Volume per atom and formation energy of crystals of space group C2/m

With CP2K 2026.2, the volume per atom and formation energy were computed at the LDA level for 13 crystals of space group C2/m, which are collected in the following table.

```
crystal     volume per atom (Å³)  formation energy (eV/atom)
Ge3SnO8                      9.7                      -1.931
Sc2AlN3                     10.0                      -2.078
Na3In2CoO6                  11.0                      -1.735
GaInCu2O4                   12.1                      -1.389
Mg2Sn3O8                    12.2                      -2.096
Co3Ni2Si10                  12.3                      -0.499
ScIn3Cu4O8                  13.2                      -1.614
Ga3Ge                       17.7                       0.096
ZnSe3N                      18.9                       0.189
HgSe3N                      20.4                       0.363
CdSe3N                      20.8                       0.230
Ga3Te2Se                    27.7                      -0.399
Pb5Te4S                     30.3                      -0.416
```

Among the listed crystals, the formation energy of HgSe3N is highest and that of Mg2Sn3O8 is lowest, with 0.363 eV/atom and -2.096 eV/atom respectively. A tendency is seen for the volume per atom to be larger where the formation energy is higher. An exception to this tendency is ZnSe3N: its formation energy is higher than that of Pb5Te4S (0.189 eV/atom against -0.416 eV/atom), yet its volume per atom is smaller (18.9 Å³ against 30.3 Å³). Another exception is given by Ge3SnO8 and Mg2Sn3O8. Although the formation energy of Ge3SnO8 is higher than that of Mg2Sn3O8 (-1.931 eV/atom against -2.096 eV/atom), the volume per atom of Ge3SnO8 is smaller (9.7 Å³ against 12.2 Å³). For the series ZnSe3N 0.189 eV/atom, CdSe3N 0.230 eV/atom, HgSe3N 0.363 eV/atom, where only one element changes down its group, the formation energy is found to increase monotonically. Calculations like these leave open whether all of the crystals can be made, and some of them exist only on paper.